# Calculated density and volume per atom for a set of crystals of space group P4/mmm

Gathered in the table are 8 crystals of space group P4/mmm, together with their density and volume per atom as calculated with Quantum ESPRESSO using PBE. Only the mean atomic mass is independent of the calculations, being determined by the formula alone.

```
crystal     density (g/cm³)  mean atomic mass (u)  volume per atom (Å³)
MgCdS2                  4.3                    50                19.540
YTiN2                   5.6                    41                12.204
MgCuPCl                 3.6                    39                17.753
SrZnH4                  3.7                    26                11.690
Cs2SnPbBr6              4.2                   107                42.351
AlPt                   12.5                   111                14.750
AlAg                    6.6                    67                17.086
CsInSn2O6               6.9                    58                14.015
```

MgCuPCl has the lowest density in the table, 3.6 g/cm³, whereas that of AlPt, 12.5 g/cm³, is the highest. On the whole, the mean atomic mass and the density rise together: where the mean atomic mass is higher, the density is usually higher too.

A counterexample is provided by Cs2SnPbBr6, whose mean atomic mass is higher than that of YTiN2 (107 u against 41 u) while its density is lower (4.2 g/cm³ against 5.6 g/cm³). Since density is the mean atomic mass divided by the volume per atom, the lower density of Cs2SnPbBr6 relative to YTiN2 despite its heavier atoms is accounted for by their larger volume per atom, 42.351 Å³ against 12.204 Å³.